The table covers 8 crystals of space group R-3m that contain nitrogen. Each row gives Young's modulus and density as calculated with PET-OMat-S, using UPET.

```
crystal    Young's modulus (GPa)  density (g/cm³)
YSc4N5                    335.84             4.63
ScAl2GaN4                 360.70             4.89
TiNb3N4                   261.94             7.43
ZrHf4N5                   343.04            12.36
ZrNb3N4                   242.39             7.82
Ce2AsN                    124.83             7.42
HfNb3N4                   244.77             9.50
SrZrN2                    249.54             5.82
```

The Young's modulus is highest for ScAl2GaN4, at 360.70 GPa, and lowest for Ce2AsN, at 124.83 GPa. Between the density and the Young's modulus, this table shows no clear relation.